Below, the maximum atomic spin moment and density of states near the Fermi level of 15 point defects in crystals that contain iron are shown. These values were obtained from PBEsol calculations in GPAW.

\begin{tabular}{lrrrr}
\hline
crystal & crystal structure & defect & max. spin moment of an atom (μB) & DOS within 0.4 eV of the Fermi level (states/eV per atom) \\
\hline
TaFe2 & cubic Laves & Fe vacancy, cell of 23 atoms & 1.362 & 1.209 \\
Fe2CoPt & P-6m2 & 25\% Al & 2.521 & 1.186 \\
FeCo7 & P4/mmm & 3.57\% Au & 2.542 & 1.145 \\
FeCo4Ni3 & P3m1 & 25\% Ga & 1.907 & 1.119 \\
ZrFe2 & cubic Laves & Mo-doped, cell of 24 atoms & 1.753 & 0.997 \\
Fe2PtRu & P4/mmm & Au-doped, cell of 32 atoms & 2.555 & 0.994 \\
Fe & bcc & close pair of Zn dopants, cell of 16 atoms & 2.113 & 0.981 \\
FePd & R-3m & Fe-on-Pd antisite, cell of 32 atoms & 2.838 & 0.935 \\
Fe5SiB2 & I4/mcm & Al-doped, cell of 32 atoms & 1.820 & 0.914 \\
Fe2Co3Ag3 & P4mm & 12.5\% Ni & 2.840 & 0.838 \\
Fe6CoPt & P4/mmm & Au-doped, cell of 32 atoms & 2.710 & 0.830 \\
Ga2Fe6C & P4/mmm & 12.5\% Zn & 2.228 & 0.813 \\
RbFe2As2 & I4/mmm & Sr-doped, cell of 25 atoms & 1.465 & 0.796 \\
GaFeCo2 & Heusler & Sn-doped, cell of 32 atoms & 2.682 & 0.603 \\
FeNiB2 & Amm2 & Pd-doped, cell of 24 atoms & 1.053 & 0.458 \\
\hline
\end{tabular}

The density of states near the Fermi level ranges from 0.458 states/eV per atom for Pd-doped FeNiB2 to 1.209 states/eV per atom for the Fe vacancy in TaFe2. Between maximum atomic spin moment and density of states near the Fermi level, no clear connection appears in this table.